Calculated values of the formation energy and minimum direct gap for 12 crystals of three elements are collected in the table. The calculations used r2SCAN in VASP.

| crystal | structure | formation energy (eV/atom) | minimum direct gap (eV) |
|---|---|---|---|
| Ga3As2P | I-4m2 | −0.470 | 1.357 |
| Cd8Se5S3 | C2/m | −0.664 | 0.197 |
| ZrPtSn | half-Heusler | −1.164 | 1.895 |
| CsRbO2 | Imm2 | −1.164 | 2.235 |
| MgNb2S4 | Pnnm | −1.458 | 1.126 |
| Sc4GaN5 | R3m | −1.586 | 2.824 |
| ZnGeO3 | R-3 | −1.794 | 3.280 |
| Ca2MgSe3 | Immm | −2.000 | 3.175 |
| SnSiO4 | Pmmm | −2.149 | 2.587 |
| ScCuF4 | R-3m | −3.083 | 1.143 |
| HfTiO4 | I4_1/amd | −3.527 | 4.046 |
| Zr2HfO6 | P-3m1 | −3.779 | 4.222 |

Of all the crystals listed, Ga3As2P has the highest formation energy (−0.470 eV/atom) and Zr2HfO6 the lowest (−3.779 eV/atom). A larger minimum direct gap mostly goes with a lower formation energy in this table. Sc4GaN5 goes against this tendency. Its minimum direct gap is larger than that of ScCuF4 (2.824 eV against 1.143 eV), yet its formation energy, −1.586 eV/atom, is higher than the −3.083 eV/atom of ScCuF4.